**Data set: band gaps of crystals of space group C222**

We calculate the band gaps of 6 crystals of space group C222 with PBEsol, running SIESTA, and collect the results in this table. A prior relaxation with PBE provides the crystal structures for these calculations. The formula alone fixes the mean atomic mass, so this column is not a calculated result.

\begin{tabular}{lrr}
\hline
crystal & band gap (eV) & mean atomic mass (u) \\
\hline
Fe2SeS & 0.000 & 55.68 \\
Ti2TaNbO8 & 0.000 & 41.47 \\
AuSn8Sb & 0.000 & 126.84 \\
TiSi2O6 & 4.084 & 22.23 \\
HfSi2O6 & 4.967 & 36.74 \\
ZrSi2O6 & 5.053 & 27.04 \\
\hline
\end{tabular}

The mean atomic mass and the band gap tend to move in opposite directions: a higher mean atomic mass usually comes with a smaller band gap. HfSi2O6 breaks the pattern relative to TiSi2O6. Its mean atomic mass is higher (36.74 u against 22.23 u), while its band gap is larger (4.967 eV against 4.084 eV). The 3 crystals that contain silicon have a mean band gap of 4.701 eV. The others average 0.000 eV.